PBE calculations in CP2K 2026.2 give the maximum atomic spin moments of the 10 crystals that contain manganese listed here. The crystal structures come from an earlier relaxation with PBEsol. The formula alone fixes the mean atomic mass, so it is not a result of the calculations.

```
crystal,structure,mean atomic mass (u),max. spin moment of an atom (μB)
MnF2,rutile,31,4.85
Mn2CuSe2S,P3m1,61,4.51
Mg2MnS3,I-4m2,33,4.50
Mn2NiPdSb2,P-62m,86,3.94
MnGa2Co,P4/mmm,63,2.62
MnSiN2,P3m1,28,2.44
MnAl4Ni3,P4/mmm,42,2.43
MnRhB2P2,Pm,40,1.90
MnP,Pnma,43,1.55
MnCr3Si4,R3,40,1.50
```

The maximum atomic spin moment ranges from 1.50 μB for MnCr3Si4 to 4.85 μB for MnF2. Across this table, mean atomic mass and maximum atomic spin moment are not clearly related. Mn2CuSe2S and Mg2MnS3 have nearly the same maximum atomic spin moment, 4.51 μB and 4.50 μB, but clearly different mean atomic masses, 61 u and 33 u.